### The calculated ionisation energy, band gap and electron affinity of a set of films with (010) faces

Here are 12 films with (010) faces, each with its ionisation energy, band gap and electron affinity as calculated using PBEsol in CP2K 2026.2. Each structure had first been relaxed with r2SCAN, a separate method from that used for the calculations themselves.

```
crystal             crystal structure    film  ionisation energy (eV)  band gap (eV)  electron affinity (eV)
CsO(010)                         Immm  12.7 Å                     1.9           0.82                   1.069
Sr3P4(010)                       Fdd2   4.3 Å                     3.3           1.32                   1.980
YCN(010)                         C2/m   5.6 Å                     2.6           0.27                   2.336
Na3In2CoO6(010)                  C2/m   9.4 Å                     3.7           0.49                   3.261
Al2In3As3P2(010)                   Cm   4.1 Å                     5.4           1.82                   3.617
YNbO4(010)                       C2/c  10.9 Å                     7.2           3.48                   3.705
Al3SbPN(010)                       Cm   3.6 Å                     5.6           1.72                   3.868
AlGa2InP4(010)                     Cm   9.8 Å                     5.6           1.54                   4.048
Ga4CdBi4S(010)                    R3m   6.6 Å                     4.4           0.15                   4.240
HgP4(010)                      P2_1/c   7.8 Å                     5.0           0.38                   4.612
ZnCd2Hg3Te3S3(010)                 Cm  19.5 Å                     5.1           0.15                   4.971
HfGeO4(010)                      Cmmm  13.3 Å                     7.3           1.42                   5.877
```

On the whole, crystals with a higher ionisation energy also have a larger electron affinity, though the rule is not strict. One pair that breaks the pattern is YNbO4(010) and HgP4(010). Although YNbO4(010) has a higher ionisation energy (7.2 eV, compared with 5.0 eV for HgP4(010)), its electron affinity is smaller (3.705 eV, compared with 4.612 eV). Although YNbO4(010) and HfGeO4(010) barely differ in ionisation energy (7.2 eV and 7.3 eV), their electron affinity is clearly different (3.705 eV and 5.877 eV).